For 8 point defects in crystals that contain oxygen we computed the maximum atomic spin moment and maximum gap near the Fermi level at the PBE level in CP2K 2026.2. The results are given in the following table. The geometries come from an earlier relaxation with PBEsol.

```
crystal   crystal structure                                      defect  max. spin moment of an atom (μB)  max. gap near the Fermi level (eV)
MgZn2O3                P31m                  Ag-doped, cell of 36 atoms                              0.26                                 1.0
Ta2O5                  C2/c                                        5% N                              0.78                                 2.0
AlGaO3                   Cm                                     5.56% N                              0.93                                 1.9
SnSe2O6              P2_1/c                                     4.17% N                              0.88                                 1.5
Mg2Zn3O5                R3m  Mg vacancy (site 1 of 2), cell of 29 atoms                              0.00                                 1.6
V2AuSbO7                 C2                                    16.7% Ti                              0.39                                 0.7
ZrTi3O8                  Pm                   V-doped, cell of 24 atoms                              0.97                                 2.5
TiSi2O6                C222                                     4.17% N                              0.90                                 2.4
```

There is a tendency for a larger maximum gap near the Fermi level to come with a larger maximum atomic spin moment, with some exceptions. One exception is the Mg vacancy in Mg2Zn3O5 compared with V2AuSbO7 with 16.7% Ti: the Mg vacancy in Mg2Zn3O5 has the larger maximum gap near the Fermi level of the two (1.6 eV against 0.7 eV), yet its maximum atomic spin moment is smaller (0.00 μB against 0.39 μB).